## Crystals that contain oxygen and their calculated refractive index at 589 nm with excitons and exciton binding energy

The following table contains refractive index at 589 nm with excitons and exciton binding energy for 9 crystals that contain oxygen. The values were calculated with VASP at the HSE06+BSE level. The calculations were performed on structures previously relaxed at the PBEsol level. The mean atomic mass given in the table is derived from the formula, not from the calculations.

```
crystal	refractive index at 589 nm, with excitons	binding energy of the lowest direct exciton (eV)	mean atomic mass (u)
SiO2 (rutile)	1.78	0.5	20
SiO2 (P3_221)	1.59	1.3	20
SiO2 (C222_1)	1.55	1.3	20
MgNb2O6 (C2/m)	2.17	1.1	34
SrTiO3 (R3c)	2.47	0.5	37
BaSrTi2O6 (Imm2)	2.47	0.4	42
SrZrO3 (R3c)	2.11	0.6	45
BaTiO3 (Amm2)	2.45	0.4	47
LiTaO3 (R3c)	2.23	0.7	47
```

Where the exciton binding energy is larger, the refractive index at 589 nm with excitons is, as a rule, lower. An exception is formed by LiTaO3 and SiO2 (rutile): the exciton binding energy of LiTaO3 (0.7 eV) is larger than that of SiO2 (rutile) (0.5 eV), yet its refractive index at 589 nm with excitons (2.23) is higher than that of SiO2 (rutile) (1.78). The 3 crystals that contain silicon have a mean refractive index at 589 nm with excitons of 1.64, the others one of 2.32.